Calculated net spin moments per atom for a set of crystals that contain silicon

I calculated the net spin moments per atom of 6 crystals that contain silicon with revPBE in GPAW. The results are in the table. Structure relaxation was done earlier, with PBE. Unlike the other columns, the mean atomic mass follows directly from the formula.

| crystal | structure | mean atomic mass (u) | net moment per atom (μB) |
|---|---|---|---|
| TiSiSnC | Pmm2 | 52 | 0.32 |
| Fe2CoSi | P4/mmm | 50 | 1.26 |
| VCo2NiSi2 | Pmc2_1 | 47 | 0.32 |
| Co2Ni2PtSi3 | Pm | 64 | 0.16 |
| Mn3FeSi4 | R3 | 42 | 0.36 |
| TiCo6SiGe5 | P-6m2 | 61 | 0.00 |

Of the crystals in the table, Fe2CoSi has the largest net spin moment per atom, 1.26 μB, and TiCo6SiGe5 the smallest net spin moment per atom, 0.00 μB. There is a tendency for the mean atomic mass to be lower in crystals whose net spin moment per atom is larger. Fe2CoSi and VCo2NiSi2 go against this. The net spin moment per atom of Fe2CoSi is larger (1.26 μB against 0.32 μB), but its mean atomic mass is higher (50 u against 47 u).